**Calculated basal-plane phonon-limited electron mobility at 300 K, maximum zone-centre phonon frequency without LO shift and band gap of crystals that contain sulfur**

We begin with a table of 6 crystals that contain sulfur and their basal-plane phonon-limited electron mobility at 300 K, maximum zone-centre phonon frequency without LO shift and band gap. The values come from calculations with r2SCAN+D3(BJ), carried out in VASP. The mobility also draws on other calculations: HSE06 bands from VASP, and GGA electron–phonon couplings from Quantum ESPRESSO. The mean atomic mass follows from the formula alone, so it is not among the calculated results.

| crystal | structure | mean atomic mass (u) | basal-plane phonon-limited electron mobility at 300 K (cm²/(V s)) | max. phonon at Γ, no LO shift (cm⁻¹) | band gap (eV) |
|---|---|---|---|---|---|
| WS2 | P6_3/mmc | 82.65 | 213 | 443.59 | 1.125 |
| HfS2 | CdI2 type | 80.87 | 37 | 338.89 | 1.363 |
| SnS2 | P6_3mc | 60.94 | 98 | 364.08 | 1.587 |
| Al2SeS | R3m | 41.25 | 130 | 481.87 | 1.641 |
| SnS2 | CdI2 type | 60.94 | 63 | 345.22 | 1.772 |
| BeS | P-3m1 | 20.54 | 159 | 593.00 | 4.021 |

Crystals with a higher basal-plane phonon-limited electron mobility at 300 K tend to have a higher maximum zone-centre phonon frequency without LO shift as well. WS2 and Al2SeS are one example that goes against this tendency. WS2 has the higher basal-plane phonon-limited electron mobility at 300 K (213 cm²/(V s) against 130 cm²/(V s)), but its maximum zone-centre phonon frequency without LO shift is lower: 443.59 cm⁻¹ against 481.87 cm⁻¹. The maximum zone-centre phonon frequency without LO shift of BeS, 593.00 cm⁻¹, is the highest in the table, while that of HfS2, 338.89 cm⁻¹, is the lowest.